The table below lists maximum gap near the Fermi level, distance to the site's neighbours, change in volume per atom and maximum atomic spin moment for 8 point defects in crystals that contain molybdenum. All values were calculated with r2SCAN+rVV10 in the unnamed plane-wave code.

```
crystal     crystal structure                      defect  max. gap near the Fermi level (eV)  mean distance to neighbours (Å)  change in volume (%)  max. spin moment of an atom (μB)
CsLiMoO4                F-43m  Mg-doped, cell of 28 atoms                                4.65                           1.8991                  2.46                              0.11
Ba3MoO6                  C2/m  Lu-doped, cell of 40 atoms                                2.08                           2.2355                 -2.98                              0.29
NiMoO4                   P2/c  Cr-doped, cell of 24 atoms                                1.03                           1.9737                 -0.28                              2.47
MoO3                     Pnma                    12.5% Au                                0.73                           1.9532                 -0.66                              0.84
WMo3Te7S                   Cm  Bi-doped, cell of 48 atoms                                0.57                           2.8624                  0.08                              0.39
WMoTe4                     Cm  Cr-doped, cell of 36 atoms                                0.43                           2.6802                  0.07                              2.41
WMo2Te4Se2               P3m1   P-doped, cell of 63 atoms                                0.28                           2.3721                 -0.47                              0.23
MoS2                 P6_3/mmc  Zn-doped, cell of 54 atoms                                0.26                           2.4912                  0.54                              0.22
```

Mg-doped CsLiMoO4 comes out with the largest maximum gap near the Fermi level, 4.65 eV. At the other end is Zn-doped MoS2, with 0.26 eV. Maximum gap near the Fermi level and distance to the site's neighbours mostly move in opposite directions. Where the maximum gap near the Fermi level is larger, the distance to the site's neighbours is usually smaller. Compare Lu-doped Ba3MoO6 with MoO3 with 12.5% Au. Lu-doped Ba3MoO6 has the larger maximum gap near the Fermi level of the two, 2.08 eV against 0.73 eV. Its distance to the site's neighbours is still larger, 2.2355 Å against 1.9532 Å.